## Crystals of space group P2/m: maximum atomic spin moment, formation energy and density of states near the Fermi level

This table covers 10 crystals of space group P2/m. Its columns give the maximum atomic spin moment, formation energy and density of states near the Fermi level, computed with PBE using Quantum ESPRESSO. The mean atomic mass is given by the composition. The calculations do not produce it.

| crystal | max. spin moment of an atom (μB) | formation energy (eV/atom) | mean atomic mass (u) | DOS within 0.2 eV of the Fermi level (states/eV per atom) |
|---|---|---|---|---|
| HfCr2AlN4 | 2.2 | -0.886 | 45.7 | 0.178 |
| Li4MnCuO4 | 2.7 | -1.499 | 21.0 | 0.308 |
| Mn5Pd3Pt2 | 3.9 | -0.277 | 98.4 | 0.397 |
| NaLiFe2O4 | 3.6 | -1.453 | 25.7 | 0.544 |
| Fe2CoNi | 2.7 | 0.005 | 57.3 | 0.942 |
| Ti3Al2Cu | 0.3 | -0.298 | 43.5 | 1.018 |
| CoNiCu2 | 1.8 | 0.142 | 61.2 | 1.044 |
| Co5Ru | 1.9 | 0.116 | 66.0 | 1.301 |
| CoNi2Pt | 1.9 | -0.032 | 92.8 | 1.331 |
| Ni5Pt | 0.8 | -0.018 | 81.4 | 1.667 |

- Mn5Pd3Pt2 has the largest maximum atomic spin moment here, 3.9 μB. Ti3Al2Cu has the smallest, 0.3 μB.
- The maximum atomic spin moment and the density of states near the Fermi level tend to go opposite ways. A larger maximum atomic spin moment usually comes with a lower density of states near the Fermi level. There can be exceptions.
- Not every pair follows this. For NaLiFe2O4, the maximum atomic spin moment is 3.6 μB, above the 2.2 μB of HfCr2AlN4. But the density of states near the Fermi level of NaLiFe2O4 is 0.544 states/eV per atom, which is higher than the 0.178 states/eV per atom of HfCr2AlN4.